Results for films that contain sulfur: electron affinity, band gap and ionisation energy

For 11 films that contain sulfur I computed the electron affinity, band gap and ionisation energy with PBE in GPAW. The table gives the results. The calculations start from structures previously relaxed with PBEsol.

| crystal | crystal structure | film | electron affinity (eV) | band gap (eV) | ionisation energy (eV) |
|---|---|---|---|---|---|
| K2HfSb2S6(10-10) | P-3 | 11.7 Å | 2.396 | 1.526 | 3.922 |
| BaPbS2(11-20) | R-3m | 8.7 Å | 1.967 | 1.971 | 3.938 |
| MgCdS2(110) | P4/mmm | 10.6 Å | 4.382 | 0.458 | 4.840 |
| NaBiS2(010) | Fdd2 | 11.6 Å | 3.946 | 0.907 | 4.853 |
| CaPbS2(11-20) | R-3m | 4.1 Å | 2.288 | 2.676 | 4.964 |
| BiSI(010) | Pnma | 6.2 Å | 3.813 | 1.366 | 5.179 |
| PtS(101) | P4_2/mmc | 9.0 Å | 5.057 | 0.259 | 5.316 |
| TeS2(10-11) | – | 10 Å, S at the surface | 5.037 | 0.345 | 5.382 |
| Zn2TeS(11-20) | R3m | 8.1 Å | 3.466 | 1.987 | 5.453 |
| CdHgS2(11-20) | P3m1 | 8.3 Å | 4.471 | 1.427 | 5.899 |
| ZnBeS2(11-20) | R3m | 9.0 Å | 3.478 | 2.693 | 6.172 |

Of all entries, ZnBeS2(11-20) shows the largest band gap, at 2.693 eV, while the smallest band gap belongs to PtS(101), at 0.259 eV. Broadly, the band gap falls as the electron affinity rises across the table, though not in every case. One exception is ZnBeS2(11-20): its electron affinity is larger than that of BaPbS2(11-20) (3.478 eV against 1.967 eV), yet its band gap is larger (2.693 eV against 1.971 eV).